Here are the calculated density, mean nearest-neighbour distance and formation energy for 9 crystals of four elements, obtained with LDA in VASP.

```
crystal             density (g/cm³)  mean nearest-neighbour distance (Å)  formation energy (eV/atom)
ZrHf5C3N3 (Cm)               12.605                               2.2421                       −1.50
TaInPb2O6 (P4/mmm)            9.967                               2.1370                       −2.12
LaLuAl2O6 (I-42m)             7.639                               1.9723                       −3.72
Mo2TeSe2S (P3m1)              7.129                               2.5021                       −0.68
CsHgSbSe3 (Cmc2_1)            6.439                               2.7763                       −0.54
La2YScO6 (Cm)                 6.185                               2.1827                       −3.80
MgCd2HgSe4 (I-42m)            5.881                               2.5725                       −0.62
Al4GaInN6 (P3m1)              4.664                               1.9020                       −1.27
LiY3Se2S3 (P-62m)             2.977                               2.4529                       −1.50
```

As a tendency, a higher formation energy goes with a larger mean nearest-neighbour distance. Compare Al4GaInN6 with La2YScO6: formation energy −1.27 eV/atom against −3.80 eV/atom, mean nearest-neighbour distance 1.9020 Å against 2.1827 Å. The formation energy of Al4GaInN6 is higher, and still its mean nearest-neighbour distance is smaller. CsHgSbSe3 has the largest mean nearest-neighbour distance in the table (2.7763 Å). The smallest mean nearest-neighbour distance belongs to Al4GaInN6 (1.9020 Å).

The calculations do not establish that all of these crystals can be made. A few of them exist only on paper.